**Ionisation energy, minimum direct gap and electron affinity, films with (100) faces**

Listed below are 10 films with (100) faces. Their ionisation energy, minimum direct gap and electron affinity were calculated in SIESTA with PBE+D3. Before these calculations, all structures were relaxed with PBEsol.

```
crystal          crystal structure    film  ionisation energy (eV)  minimum direct gap (eV)  electron affinity (eV)
CdO(100)                  P4_2/mnm  12.2 Å                    5.58                     0.35                    5.23
Al2In3As5(100)                Imm2   6.3 Å                    5.07                     0.70                    4.56
MgCd4Se4S(100)                Imm2   8.5 Å                    5.72                     1.79                    3.93
MgHg4S5(100)                 I-4m2   4.1 Å                    5.44                     1.78                    3.66
AlGaInSb3(100)                Imm2   4.4 Å                    4.68                     1.04                    3.64
AlGa2P3(100)                 I-4m2   3.9 Å                    5.62                     2.15                    3.58
CsPbBr3(100)                I4/mcm  12.2 Å                    5.71                     2.26                    3.46
Hg5Te4S(100)                  Imm2   4.5 Å                    5.15                     1.73                    3.42
Sr2Ca2Bi2O(100)               Imm2   9.6 Å                    2.38                     0.54                    1.84
BaSrBi(100)                   Imm2   5.1 Å                    0.60                     0.29                    0.35
```

MgCd4Se4S(100) has the highest ionisation energy (5.72 eV), and BaSrBi(100) has the lowest ionisation energy (0.60 eV). Mostly, a crystal with a higher ionisation energy also has a larger minimum direct gap.

An exception is CdO(100): its ionisation energy is higher than that of AlGaInSb3(100) (5.58 eV against 4.68 eV), yet its minimum direct gap is smaller (0.35 eV against 1.04 eV). CdO(100) and AlGa2P3(100) have nearly the same ionisation energy (5.58 eV, 5.62 eV) but clearly different minimum direct gap (0.35 eV, 2.15 eV).